## Table of calculated product of resistivity and mean free path, basal-plane Drude plasma energy and density of states near the Fermi level for crystals that contain carbon

This section reports calculated product of resistivity and mean free path, basal-plane Drude plasma energy and density of states near the Fermi level for 12 crystals that contain carbon. All values were obtained with r2SCAN as implemented in the unnamed code.

| crystal | structure | resistivity × mean free path (×10⁻¹⁶ Ω m²) | basal-plane Drude plasma energy (eV) | DOS within 0.2 eV of the Fermi level (states/eV per atom) |
|---|---|---|---|---|
| Mo2SiC | P-6m2 | 15.2 | 3.475 | 0.351 |
| VMoSiC | P3m1 | 11.7 | 3.845 | 0.701 |
| Ti2C | CdI2 type | 14.0 | 3.869 | 0.702 |
| Ta2C | R-3m | 11.2 | 4.330 | 0.578 |
| TaMoC2 | R3m | 10.0 | 4.528 | 0.603 |
| NbW2CN2 | P3m1 | 12.8 | 4.654 | 0.322 |
| Hf2TaC3 | I4/mmm | 13.3 | 5.615 | 0.195 |
| VWCN | R3m | 9.3 | 6.118 | 0.417 |
| TiTaC2 | R-3m | 9.5 | 6.275 | 0.284 |
| TaMo2C2N | P-3m1 | 8.0 | 6.643 | 0.457 |
| Hf2NbCN2 | P3m1 | 9.4 | 7.134 | 0.281 |
| TiNb2CN2 | I4/mmm | 7.7 | 8.820 | 0.335 |

Across the table, the basal-plane Drude plasma energy tends to decrease as the product of resistivity and mean free path increases, though not in every case. The tendency does not hold for Hf2TaC3 and Ta2C: with 13.3 ×10⁻¹⁶ Ω m² the product of resistivity and mean free path of Hf2TaC3 is larger than the 11.2 ×10⁻¹⁶ Ω m² of Ta2C, while the basal-plane Drude plasma energy of Hf2TaC3, 5.615 eV, is higher than that of Ta2C, 4.330 eV.